Calculated mean nearest-neighbour distance, ionisation energy and band gap of films that contain zinc

The mean nearest-neighbour distance, ionisation energy and band gap of 15 films that contain zinc were obtained from PBEsol calculations performed with VASP 6.6.1 and are collected in the table.

| crystal | crystal structure | film | mean nearest-neighbour distance (Å) | ionisation energy (eV) | band gap (eV) |
|---|---|---|---|---|---|
| MgZnO2(001) | I4_1/amd | 4.3 Å | 2.11 | 4.6 | 1.23 |
| Mg3Zn2O5(110) | I4/mmm | 4.2 Å | 2.10 | 4.8 | 1.69 |
| Mg3ZnCd2O6(100) | – | 13 Å, Cd at the surface | 2.10 | 4.8 | 0.47 |
| Mg4ZnO5(110) | I4/mmm | 6.3 Å | 2.10 | 4.9 | 2.51 |
| Mg2ZnCdS4(11-20) | R-3m | 7.4 Å | 2.41 | 5.3 | 1.10 |
| ZnTe(11-20) | wurtzite | 8.6 Å | 2.58 | 5.4 | 2.12 |
| MgZn2CdTe4(010) | Cm | 8.8 Å | 2.64 | 5.4 | 1.85 |
| ZnSe(10-10) | wurtzite | 10.3 Å | 2.39 | 5.7 | 1.69 |
| ZnCd2Hg2S5(100) | Imm2 | 4.1 Å | 2.39 | 5.7 | 1.64 |
| ZnCdHgS3(11-20) | P3m1 | 6.0 Å | 2.38 | 5.8 | 1.57 |
| ZnO(110) | zinc blende | 4.8 Å | 1.89 | 5.9 | 1.48 |
| ZnS(001) | P4_2/mnm | 15.2 Å | 2.27 | 6.0 | 2.36 |
| Zn2Cd2SeS3(11-20) | – | 8 Å, Se at the surface | 2.35 | 6.0 | 2.11 |
| ZnCdSnO4(010) | – | 10 Å, Zn at the surface | 2.04 | 6.8 | 1.03 |
| V2Zn2O7(110) | C2/m | 15.1 Å | 1.77 | 7.4 | 2.10 |

The largest band gap in the table is found for Mg4ZnO5(110) (2.51 eV), and the smallest for Mg3ZnCd2O6(100) (0.47 eV). For the crystals listed, the ionisation energy does not follow the band gap in any evident way.